Below are the volume per atom, formation energy, minimum optical phonon frequency and shear modulus of 9 crystals of space group Pmm2. We calculated them with MACE-MPA-0, using MACE 0.3.16.

```
crystal     volume per atom (Å³)  formation energy (eV/atom)  min. optical phonon at Γ (cm⁻¹)  shear modulus (GPa)
In2Cd3Pt3                  18.88                      -0.197                            11.95                16.17
Ta3Nb3Ga2                  17.14                      -0.173                            50.24                63.63
AgPd2Sn                    17.36                      -0.330                            50.55                22.10
TiTa2NbSi8                 14.61                      -0.432                            57.96                99.36
Ni2AgSn                    14.97                       0.012                            68.79                32.74
CuPd2Sn                    15.91                      -0.352                            70.34                33.13
CaTi2PbO6                  13.80                      -2.885                            76.82                41.97
HfTi2NbN4                  10.50                      -1.581                            83.65               116.94
YCuSO                      17.23                      -1.791                            93.91                32.44
```

YCuSO has the highest minimum optical phonon frequency in the table, at 93.91 cm⁻¹. In2Cd3Pt3 has the lowest minimum optical phonon frequency, at 11.95 cm⁻¹. Compare the minimum optical phonon frequency with the formation energy. In most cases the crystal whose minimum optical phonon frequency is higher has the lower formation energy. Ni2AgSn is an exception. Its minimum optical phonon frequency is higher than that of In2Cd3Pt3 (68.79 cm⁻¹ against 11.95 cm⁻¹). Yet its formation energy is higher: 0.012 eV/atom against -0.197 eV/atom.